For 6 sheets that contain tantalum we calculated density of states near the Fermi level and mean nearest-neighbour distance with MS2, using GPAW 26.7.0, and collected the results in the table.

| crystal | DOS within 0.2 eV of the Fermi level (states/eV per atom) | mean nearest-neighbour distance (Å) |
|---|---|---|
| TaSeS | 0.80 | 2.508 |
| TaSe2 | 0.78 | 2.589 |
| TaTe2 | 0.66 | 2.772 |
| Ta2SiSe2 | 0.34 | 2.550 |
| Ta2SiS2 | 0.33 | 2.502 |
| Ta2SiTe2 | 0.27 | 2.628 |

For the density of states near the Fermi level, the two ends of the table are Ta2SiTe2 at 0.27 states/eV per atom and TaSeS at 0.80 states/eV per atom. The densities of states near the Fermi level do not follow the mean nearest-neighbour distances in any recognisable pattern.